# Calculated minimum direct gaps for crystals that contain barium

We calculated the minimum direct gaps of 8 crystals that contain barium with G0W0@PBE, using ABINIT. The results are shown in the table below. The crystal structures used here were relaxed beforehand with a different method, LDA. Unlike the other columns, the mean atomic mass needs no calculation of this kind. We can work it out from the formula alone.

```
crystal	structure	minimum direct gap (eV)	mean atomic mass (u)
BaCa2Bi2	P-3m1	1.9	127.09
BaCa2Sb2	P-3m1	2.3	92.20
BaCa2As2	P-3m1	2.3	73.47
BaTiO3	cubic perovskite	3.2	46.64
BaTiO3	P4mm	3.5	46.64
BaTiO3	Amm2	3.8	46.64
BaTiO3	R3m	3.9	46.64
BaZrO3	cubic perovskite	4.9	55.31
```

The minimum direct gap spans a range from 1.9 eV for BaCa2Bi2 up to 4.9 eV for BaZrO3. These are the smallest and largest values in the table. There is a tendency in the table: where the mean atomic mass is higher, the minimum direct gap is usually smaller. It is a tendency, not a strict law, so some crystals may not follow it. One exception is given by BaZrO3 and BaTiO3 (cubic perovskite), with values of mean atomic mass of 55.31 u and 46.64 u and values of minimum direct gap of 4.9 eV and 3.2 eV. Here the crystal with the higher mean atomic mass, BaZrO3, has the larger minimum direct gap. Taking the mean minimum direct gap over the 3 crystals that contain calcium gives 2.2 eV. For the remaining crystals, the mean is 3.9 eV.